Here are the band gap, electron affinity and ionisation energy I calculated for 11 films that contain lanthanum, using HSE06@PBE as implemented in GPAW 26.7.0. For the structures, I took the ones previously relaxed with PBEsol.

| crystal | crystal structure | film | band gap (eV) | electron affinity (eV) | ionisation energy (eV) |
|---|---|---|---|---|---|
| LaNbSi2O8(100) | I-4m2 | 10.3 Å | 4.40 | 3.707 | 8.11 |
| LaNbO4(010) | C2/c | 17.1 Å | 5.55 | 2.522 | 8.07 |
| LaTaSi2O8(100) | I-4m2 | 3.4 Å | 3.78 | 4.164 | 7.94 |
| LaTaO4(100) | I-4m2 | 4.0 Å | 5.78 | 1.970 | 7.75 |
| La2AlGaO6(100) | I4/m | 10.8 Å | 4.98 | 2.369 | 7.35 |
| LaSbO4(010) | Pbcn | 12.9 Å | 4.41 | 2.087 | 6.50 |
| LiLa2TaO6(010) | P2_1/c | 5.8 Å | 4.77 | 1.484 | 6.25 |
| SrLaGaO4(100) | I4mm | 9.6 Å | 4.10 | 1.521 | 5.62 |
| La2SeO2(11-20) | P-3m1 | 6.1 Å | 3.05 | 1.499 | 4.55 |
| NaLaO2(001) | I4_1/amd | 8.5 Å | 3.30 | 1.053 | 4.36 |
| La2O3(10-11) | P-3m1 | 11.8 Å | 2.16 | 0.980 | 3.14 |

The band gap ranges from 2.16 eV for La2O3(10-11) up to 5.78 eV for LaTaO4(100). The ionisation energy and the band gap broadly go together here, so that a higher ionisation energy usually comes with a larger band gap. Not every pair fits, though. LaTaSi2O8(100) has an ionisation energy of 7.94 eV and LiLa2TaO6(010) one of 6.25 eV, so LaTaSi2O8(100) is the one with the higher ionisation energy, and still its band gap of 3.78 eV is smaller than the 4.77 eV of LiLa2TaO6(010).